The values of density of states near the Fermi level and volume per atom below were calculated, not measured. They cover 8 crystals of three elements and were obtained with LDA in VASP.

```
crystal  structure  DOS within 0.2 eV of the Fermi level (states/eV per atom)  volume per atom (Å³)
Co2MoB4       Immm                                                      0.256                  7.90
ZrTa2C3      P-3m1                                                      0.292                 11.34
In2Ni6C      Fm-3m                                                      0.638                 11.35
RuAsO3         R3m                                                      0.608                 12.47
LiAl2Pd    Heusler                                                      0.221                 13.48
V6SnPb        Pm-3                                                      1.599                 14.64
Ag2PdSn       Pmmn                                                      0.330                 16.66
SiSnSb2        R3m                                                      0.200                 33.37
```

The density of states near the Fermi level ranges from 0.200 states/eV per atom for SiSnSb2 to 1.599 states/eV per atom for V6SnPb. Knowing the density of states near the Fermi level of a crystal here says little about its volume per atom. Volumes from LDA tend to be slightly smaller than measured ones. So the densities come out slightly too high.